Computed values of mean nearest-neighbour distance, elastic constant C11 and formation energy for crystals that contain strontium

Listed below are the mean nearest-neighbour distance, elastic constant C11 and formation energy of 11 crystals that contain strontium. None of the values is taken from experiment: each was calculated with MACE-MPA-0, with MACE used for the runs.

```
crystal                 mean nearest-neighbour distance (Å)  C11 (GPa)  formation energy (eV/atom)
SrAg4P2 (R-3m)                                       2.7128     112.64                     −0.2686
Sr2TiRuO6 (I4/m)                                     2.1143     236.05                     −2.6190
SrPI (I4mm)                                          2.7270      68.33                     −0.7927
SrInSn (P6_3/mmc)                                    3.0816      74.04                     −0.5160
Sr4AuPt3As4 (P6_3/mmc)                               2.7735     148.60                     −1.0008
K5Sr2P3 (Fmmm)                                       3.2700      39.77                     −0.4894
Sr3Ti2RuO9 (P-3m1)                                   2.1366     274.25                     −2.8411
Sr2RuPbO6 (P4/mmm)                                   2.1892     227.92                     −1.7939
NaSr2ClO6 (Fm-3m)                                    1.9555      48.82                     −1.2052
SrHf2PbO6 (Fm-3m)                                    2.2472     325.80                     −3.1194
Sr2TiSnO6 (Fm-3m)                                    2.1484     285.92                     −2.8237
```

The highest elastic constant C11 in the table is found for SrHf2PbO6, at 325.80 GPa, and the lowest elastic constant C11 for K5Sr2P3, at 39.77 GPa. As a rule, though not without exceptions, the formation energy is lower for those crystals whose elastic constant C11 is higher. The trend does not hold for SrAg4P2 and NaSr2ClO6: although SrAg4P2 has the higher elastic constant C11 of the two (112.64 GPa against 48.82 GPa), its formation energy of −0.2686 eV/atom is higher than the −1.2052 eV/atom of NaSr2ClO6.